# Computed distance to the site's neighbours and change in volume per atom of selected point defects in crystals that contain copper

This table reports calculated distance to the site's neighbours and change in volume per atom for 11 point defects in crystals that contain copper. The calculations used PET-OMAD-S in UPET 0.3.1.

```
crystal     crystal structure                                                              defect  mean distance to neighbours (Å)  change in volume (%)
YCuAs2                 P4/nmm                                          Sn-doped, cell of 32 atoms                             2.94                   1.2
Al2Cu                   P-3m1  Sn-doped, +2% biaxial strain in the (0001) plane, cell of 27 atoms                             2.89                   0.7
Al8NiCuMo2             P4/mmm                                          Si-doped, cell of 24 atoms                             2.76                  -0.9
CuAu                   P4/mmm                                          Cd-doped, cell of 32 atoms                             2.75                   0.5
AlCu                     C2/m                                                              10% Zn                             2.61                   1.4
Ti2CuS4                spinel                                                            6.25% Cl                             2.54                   0.5
Cu                        fcc                                          Zn-doped, cell of 27 atoms                             2.53                   0.6
Cu3Se2                   Cmm2                                           P-doped, cell of 30 atoms                             2.40                  -0.4
Cu3SbS4                 I-42m                                                            8.33% Zn                             2.34                   1.2
CuS                  P6_3/mmc                                                            16.7% Ag                             2.22                   5.3
InCuO2               P6_3/mmc                  12.5% Sn, −3.6% biaxial strain in the (0001) plane                             2.08                   0.2
```

The smallest distance to the site's neighbours in the table is that of InCuO2 with 12.5% Sn (2.08 Å), and the largest distance to the site's neighbours is that of Sn-doped YCuAs2 (2.94 Å). Within the present data, the distance to the site's neighbours gives no clear indication of the change in volume per atom. The mean distance to the site's neighbours is 2.75 Å among the 3 crystals that contain aluminium and 2.48 Å among the remainder.